# Calculated density and band gap of crystals of space group Fmm2

This table collects calculated density and band gap for 9 crystals of space group Fmm2, obtained with PBE as implemented in the unnamed plane-wave code.

```
crystal,density (g/cm³),band gap (eV)
YAl7N8,3.71,2.47
ZnCd3Se2S2,4.95,0.81
ScAl7N8,3.45,2.92
CuF3,3.68,0.33
Ga3O2,4.96,0.00
SnPb3S4,6.71,0.06
ScWSe2O2,5.81,0.00
Pt,17.58,0.00
NiO,4.61,0.00
```

Split by whether they contain oxygen, the crystals give mean values of band gap of 0.00 eV for the 3 that do and 1.10 eV for those that do not. Where the band gap is larger, the density is in most cases lower. For SnPb3S4 and NiO, the tendency is reversed. Although SnPb3S4 has the larger band gap (0.06 eV against 0.00 eV), its density of 6.71 g/cm³ is higher than that of NiO, 4.61 g/cm³.